# Films that contain oxygen, ionisation energy, electron affinity and minimum direct gap

This table lists the ionisation energy, electron affinity and minimum direct gap of 17 films that contain oxygen, which I calculated with PBE in GPAW 26.7.0.

| crystal | crystal structure | film | ionisation energy (eV) | electron affinity (eV) | minimum direct gap (eV) |
|---|---|---|---|---|---|
| ZrGeO4(010) | Cmmm | 10.1 Å | 6.9 | 6.270 | 0.68 |
| Sr3Ca3Ti6Se4O14(100) | – | 8 Å, Se at the surface | 6.7 | 5.761 | 0.94 |
| SiGeO4(110) | I4_1md | 6.5 Å | 8.4 | 5.602 | 2.83 |
| TaVO5(010) | P2_1/m | 3.7 Å | 6.9 | 5.033 | 1.92 |
| CdSiO3(100) | C2/m | 13.5 Å | 7.0 | 4.862 | 2.12 |
| Zn2CdO3(11-20) | P3m1 | 6.7 Å | 5.8 | 4.805 | 1.00 |
| TiWO4(001) | P2/c | 9.8 Å | 5.2 | 4.735 | 0.64 |
| NaSbO3(10-11) | R-3 | 13.5 Å | 6.3 | 4.487 | 1.85 |
| Cu3AgO2(0001) | R-3m | 6.1 Å | 5.5 | 4.465 | 1.06 |
| ZrTiO4(010) | P2_12_12 | 7.7 Å | 6.4 | 3.787 | 2.63 |
| HfO2(001) | Pbca | 15.3 Å | 7.2 | 3.523 | 3.71 |
| ScInO3(0001) | R-3 | 9.7 Å | 6.2 | 3.410 | 2.79 |
| HfAl2CdO6(11-20) | P-3m1 | 6.8 Å | 5.5 | 3.396 | 2.16 |
| MgSiO3(100) | C2/m | 12.6 Å | 7.7 | 3.191 | 4.67 |
| MgZnO2(100) | C2/m | 19.3 Å | 5.2 | 2.980 | 2.34 |
| BaSrZr2O6(100) | I-42m | 11.8 Å | 5.8 | 2.235 | 3.61 |
| Y2O3(0001) | P-3m1 | 11.8 Å | 6.3 | 2.194 | 4.22 |

On the whole, a larger electron affinity goes with a smaller minimum direct gap in this table. SiGeO4(110) has a larger electron affinity than Cu3AgO2(0001) (5.602 eV against 4.465 eV), yet its minimum direct gap is larger (2.83 eV against 1.06 eV). The tendency likewise fails for HfO2(001) against MgZnO2(100). The electron affinity is larger for HfO2(001) (3.523 eV) than for MgZnO2(100) (2.980 eV), while the minimum direct gap is larger for HfO2(001) (3.71 eV) than for MgZnO2(100) (2.34 eV). In this table ZrGeO4(010) reaches the largest electron affinity, 6.270 eV, while Y2O3(0001) has the smallest electron affinity, 2.194 eV.